We look at 7 crystals of space group Imm2 that contain oxygen in this table. The formation energy and band gap were calculated with PBE, using GPAW. Unlike the other columns, the mean atomic mass depends only on the formula.

```
crystal      formation energy (eV/atom)  band gap (eV)  mean atomic mass (u)
Mg3ZnO4                         −2.3275          2.441                 25.29
SrTiAl2O6                       −2.8301          2.120                 28.54
SrZrAl2O6                       −2.9983          3.525                 32.88
SiGe3Sn4O16                     −1.6691          0.987                 40.70
SrHfAl2O6                       −2.9907          4.032                 41.61
Hf2SiSnO8                       −2.6476          2.384                 52.65
Na2Bi2SeO3                      −1.0909          1.589                 73.86
```

Na2Bi2SeO3 has the highest formation energy in the table, at −1.0909 eV/atom. SrZrAl2O6 has the lowest formation energy, at −2.9983 eV/atom. In most cases a higher formation energy goes with a smaller band gap. Mg3ZnO4 and SrTiAl2O6 break the pattern. Mg3ZnO4 has the higher formation energy, at −2.3275 eV/atom against −2.8301 eV/atom. Its band gap, 2.441 eV, is larger than the 2.120 eV of SrTiAl2O6. The mean formation energy is −2.9397 eV/atom for the 3 crystals that contain strontium. It is −1.9338 eV/atom for all the others.